Table of ionisation energy and electron affinity for films with (0001) faces

The table lists the ionisation energy and electron affinity of 9 films with (0001) faces. All values were calculated with PBE+D3(BJ) in CP2K. The crystal structures were relaxed with PBE before these calculations.

```
crystal       crystal structure    film  ionisation energy (eV)  electron affinity (eV)
MgSiO3(0001)                R-3  13.7 Å                    5.27                   0.840
K2O(0001)                   P-3   4.5 Å                    1.63                   1.098
La2O3(0001)               P-3m1  18.5 Å                    5.54                   1.586
Lu2O3(0001)               P-3m1  17.3 Å                    6.46                   2.711
Si3N4(0001)              P6_3/m   5.9 Å                    6.35                   3.833
SiO2(0001)               P3_221   5.5 Å                    8.39                   4.487
GaInO3(0001)                R-3  14.3 Å                    6.19                   4.651
ZnSnO3(0001)                R-3   9.5 Å                    7.04                   5.142
In2O3(0001)                R-3c   7.4 Å                    6.66                   5.155
```

The largest electron affinity belongs to In2O3(0001) (5.155 eV). The smallest electron affinity belongs to MgSiO3(0001) (0.840 eV). Sorting by ionisation energy roughly sorts by electron affinity too. Crystals with a higher ionisation energy mostly have a larger electron affinity. One exception is Lu2O3(0001). It has a higher ionisation energy than GaInO3(0001) (6.46 eV against 6.19 eV), but its electron affinity is smaller (2.711 eV against 4.651 eV). SiO2(0001) and In2O3(0001) are another exception. SiO2(0001) has the higher ionisation energy (8.39 eV against 6.66 eV), but its electron affinity is smaller: 4.487 eV against 5.155 eV.